This table gives calculated values of density, maximum zone-centre phonon frequency without LO shift, effective electron mass and formation energy for 10 crystals of space group P6_3mc. The calculations were done with r2SCAN in the unnamed code.

```
crystal,density (g/cm³),"max. phonon at Γ, no LO shift (cm⁻¹)",electron mass (mₑ),formation energy (eV/atom)
TiGeO4,2.27,1052.59,4.2,-2.46
TiSiC2,3.55,815.98,0.4,-0.26
YAlCO,4.46,796.95,0.5,-1.88
CaAlAsO,3.54,796.11,0.3,-2.08
YGaCO,5.67,661.63,0.6,-1.55
YScCO,4.36,645.25,0.8,-2.06
YInCO,6.14,577.53,0.3,-1.35
CaInAsO,4.79,563.61,0.2,-1.63
Zn2GeO3,5.12,525.13,0.3,-1.24
ZnS,4.13,342.00,0.2,-1.00
```

In most cases, a crystal whose maximum zone-centre phonon frequency without LO shift is higher also has a larger effective electron mass. Compared with YScCO, TiSiC2 has the higher maximum zone-centre phonon frequency without LO shift (815.98 cm⁻¹ against 645.25 cm⁻¹), yet its effective electron mass of 0.4 mₑ is smaller than the 0.8 mₑ of YScCO. For YAlCO 0.5 mₑ, YGaCO 0.6 mₑ, YInCO 0.3 mₑ, where a single element moves down its group, the effective electron mass does not rise or fall consistently.